Here are formation energy and volume per atom for 12 crystals of space group Cmmm that contain copper. The calculations used SevenNet-l3i5 and were carried out in SevenNet 0.13.0. The mean atomic mass is derived from the formula, not from the calculations.

```
crystal,mean atomic mass (u),formation energy (eV/atom),volume per atom (Å³)
AlCuF4,27.75,-2.6199,12.51
MgCuF4,27.31,-2.5345,11.52
GaCuF4,34.88,-2.0524,12.85
ZnCuF4,34.15,-1.9299,11.89
CuSbF4,43.55,-1.8028,15.52
GaCuO2,41.32,-1.1301,12.86
Al2CuIr,77.43,-0.4950,16.35
Al4CuRu,45.42,-0.4025,14.17
AlNiCu2,53.19,-0.2122,12.23
NiCu,61.12,0.0537,11.26
CoCu,61.24,0.1127,11.35
CuIr,127.88,0.1871,13.89
```

The mean atomic masses and the volumes per atom in this table are not clearly related. The volume per atom ranges from 11.26 Å³ for NiCu to 16.35 Å³ for Al2CuIr.